Density and volume per atom across a set of crystals that contain aluminium

For this report, 12 crystals that contain aluminium were studied. Their density and volume per atom, as calculated with r2SCAN in the unnamed plane-wave code, are shown in the table. The mean atomic mass in the table is not a result of the calculations. It follows directly from the formula of each crystal.

```
crystal               mean atomic mass (u)  density (g/cm³)  volume per atom (Å³)
LiAl3 (Cu3Au type)                   21.97              2.3                 16.00
MgAl (R-3m)                          25.64              2.2                 19.10
Sc4AlInN6 (Cmmm)                     33.81              5.0                 11.16
Ti2Al3Si (Amm2)                      34.13              3.7                 15.38
InAlN2 (P-6m2)                       42.45              5.6                 12.59
YAlInN3 (Cm)                         45.45              5.3                 14.35
Ti3AlCu2 (P4/mmm)                    49.61              5.6                 14.72
Al2CoAg (P4/mmm)                     55.19              6.6                 13.79
Al2CoPt (Heusler)                    76.99              9.7                 13.12
Al2Au (antifluorite)                 83.64              7.7                 18.10
Al2In3Sb5 (R3m)                     100.72              5.1                 32.83
Al3Pt5 (Cmmm)                       132.04             15.1                 14.55
```

As a rough trend, the mean atomic mass is higher for crystals whose density is higher. Al2CoAg and Al2In3Sb5 go against this tendency. Al2CoAg has the higher density of the two (6.6 g/cm³ against 5.1 g/cm³), but its mean atomic mass (55.19 u) is lower than that of Al2In3Sb5 (100.72 u). Each atom in Al2In3Sb5 occupies 32.83 Å³, while in Al2CoAg it occupies 13.79 Å³. Since density is the mean atomic mass over the volume per atom, this extra space makes Al2In3Sb5 less dense than Al2CoAg, even though its atoms are heavier.